All entries in the table come from LDA calculations in CP2K and give the density, elastic constant C44 and lattice parameter a of 16 crystals with the wurtzite structure.

| crystal | density (g/cm³) | C44 (GPa) | a (Å) |
|---|---|---|---|
| CdTe | 5.9 | 12.4 | 4.55 |
| AlN | 3.4 | 119.3 | 3.08 |
| ZnS | 4.3 | 30.6 | 3.75 |
| ZnSe | 5.5 | 25.4 | 3.94 |
| ZnTe | 5.9 | 21.2 | 4.25 |
| GeC | 6.1 | 140.9 | 3.18 |
| AlAs | 3.8 | 33.9 | 3.97 |
| SiSn | 4.7 | 34.6 | 4.17 |
| CdSe | 5.8 | 13.7 | 4.27 |
| ZnO | 5.9 | 35.6 | 3.20 |
| CdO | 6.7 | 16.5 | 3.60 |
| SnC | 7.1 | 88.9 | 3.50 |
| GaN | 6.2 | 94.7 | 3.17 |
| GaSb | 5.7 | 27.3 | 4.27 |
| CdS | 4.9 | 15.5 | 4.10 |
| SiC | 3.3 | 161.2 | 3.05 |

The elastic constant C44 is usually lower where the lattice parameter a is larger. Exceptions exist. One is SiSn, whose lattice parameter a of 4.17 Å is larger than the 3.60 Å of CdO, while its elastic constant C44 of 34.6 GPa is higher than the 16.5 GPa of CdO. A further departure occurs for GaSb and CdS: although GaSb has a larger lattice parameter a (4.27 Å versus 4.10 Å), its elastic constant C44 (27.3 GPa) is higher than that of CdS (15.5 GPa). A mean elastic constant C44 of 130.3 GPa holds for the 3 crystals that contain carbon, compared with 37.0 GPa for the remaining ones.